## Elemental crystals and their estimated Vickers hardness and mean nearest-neighbour distance

The estimated Vickers hardness and mean nearest-neighbour distance of 10 elemental crystals were calculated with Tersoff in LAMMPS, and the results are collected in the following table.

```
crystal        estimated Vickers hardness (GPa)  mean nearest-neighbour distance (Å)
C (P6_3/mmc)                              86.72                               1.5440
C (diamond)                               86.33                               1.5440
C (R-3)                                   52.15                               1.5577
Si (Ia-3)                                  6.30                               2.3196
Si (Cmcm)                                  5.48                               2.3521
Si (P6_3/mmc)                              7.85                               2.3522
Ge (Ia-3)                                  5.69                               2.3969
Ge (I4/mmm)                                6.36                               2.4370
Ge (Cmcm)                                  4.87                               2.4606
Ge (P4_32_12)                              3.33                               2.4992
```

A larger mean nearest-neighbour distance is, for most entries, accompanied by a lower estimated Vickers hardness. The trend does not hold for Ge (I4/mmm) and Si (Cmcm). Although the mean nearest-neighbour distance of Ge (I4/mmm), 2.4370 Å, is larger than that of Si (Cmcm), 2.3521 Å, the estimated Vickers hardness of Ge (I4/mmm) (6.36 GPa) is higher than that of Si (Cmcm) (5.48 GPa). No crystal in the table exceeds the estimated Vickers hardness of C (P6_3/mmc) (86.72 GPa), and none falls below that of Ge (P4_32_12) (3.33 GPa).